Calculated substitution energy and change in volume per atom for titanium-doped crystals that contain sulfur

We calculated substitution energy and change in volume per atom for 7 titanium-doped crystals that contain sulfur with PBEsol, using the unnamed code. The table gives the results.

```
crystal       crystal structure                                                              defect  substitution energy (eV)  change in volume (%)
NbCu3S4                   P-43m                                          Ti-doped, cell of 32 atoms                    -0.240                -0.292
CuSbS2                     Pnma                                          Ti-doped, cell of 32 atoms                    -0.779                 0.629
In2CS                      P3m1  Ti-doped, +1% biaxial strain in the (0001) plane, cell of 36 atoms                    -0.963                -0.829
InCd2AgS4                 I-42m                                          Ti-doped, cell of 40 atoms                    -1.081                -0.782
Sb3AsTe2Se3S                 Cm                                          Ti-doped, cell of 30 atoms                    -1.452                -2.869
In2S3                      R-3c                                          Ti-doped, cell of 40 atoms                    -1.559                -0.900
Cu2ZnSnS4                 I-42m                                          Ti-doped, cell of 40 atoms                    -2.224                -1.181
```

Where the change in volume per atom is larger, the substitution energy is mostly higher as well. One exception is Ti-doped CuSbS2 compared with Ti-doped NbCu3S4: its change in volume per atom is larger (0.629 % against -0.292 %), but its substitution energy is lower (-0.779 eV against -0.240 eV). The substitution energy ranges from -2.224 eV for Ti-doped Cu2ZnSnS4 to -0.240 eV for Ti-doped NbCu3S4. The defects carry no charge, and atoms added or removed are taken from or given to the pure elements.